Maximum atomic spin moment and work function of films that contain sulfur

For 6 films that contain sulfur I have computed the maximum atomic spin moment and work function with r2SCAN, using the unnamed plane-wave code. The results are collected in the table below.

```
crystal            crystal structure                    film  max. spin moment of an atom (μB)  work function (eV)
Ti3TeS2(10-10)                     –  8 Å, Te at the surface                             0.740                4.02
Ti3SeS2(10-10)                     –  8 Å, Se at the surface                             0.732                4.06
CsCrS2(11-20)                   R-3m                   3.7 Å                             2.771                3.06
Sr2FeCuSO3(100)               P4/nmm                   3.8 Å                             3.687                3.41
Ba3IrSO5(010)                      –  12 Å, S at the surface                             1.229                3.87
Sr2CoCu2S2O2(100)             I4/mmm                   5.7 Å                             2.497                3.78
```

Looking down the table, I see that the crystals with a larger work function mostly show a smaller maximum atomic spin moment. A counterexample: Sr2FeCuSO3(100) (work function 3.41 eV, maximum atomic spin moment 3.687 μB) and CsCrS2(11-20) (work function 3.06 eV, maximum atomic spin moment 2.771 μB). The work function of Sr2FeCuSO3(100) is larger, yet its maximum atomic spin moment is larger. Among the crystals that contain oxygen, of which there are 3, the maximum atomic spin moment averages 2.471 μB, while among the rest it averages 1.414 μB.